### Table of maximum zone-centre phonon frequency without LO shift and shear modulus for crystals of space group Cm

The following maximum zone-centre phonon frequency without LO shift and shear modulus of 9 crystals of space group Cm come from calculations I ran in UPET 0.3.1 with PET-OMat-S+D3(BJ).

```
crystal      max. phonon at Γ, no LO shift (cm⁻¹)  shear modulus (GPa)
InSb3Te4Se2                                   175                   15
Ga2In2Sb3As                                   229                   24
ScSb3Te2Se4                                   229                   21
In3Se2S                                       286                   16
ZnCd5SeS5                                     302                   18
GaIn4AsP4                                     349                   32
TaNb2P3                                       425                  119
SiGeP2                                        489                   27
Y2VInO7                                       911                   27
```

I find the largest value of shear modulus for TaNb2P3, 119 GPa, and the smallest for InSb3Te4Se2, 15 GPa. As a rule, a higher shear modulus goes with a higher maximum zone-centre phonon frequency without LO shift in this table, with some exceptions. The tendency does not hold for Ga2In2Sb3As and ZnCd5SeS5. Although Ga2In2Sb3As has the higher shear modulus, 24 GPa compared with 18 GPa, its maximum zone-centre phonon frequency without LO shift of 229 cm⁻¹ is lower than the 302 cm⁻¹ of ZnCd5SeS5. TaNb2P3 and Y2VInO7 likewise go against the tendency. Although TaNb2P3 has the higher shear modulus of the two, at 119 GPa versus 27 GPa for Y2VInO7, its maximum zone-centre phonon frequency without LO shift of 425 cm⁻¹ is lower than that of Y2VInO7, which is 911 cm⁻¹.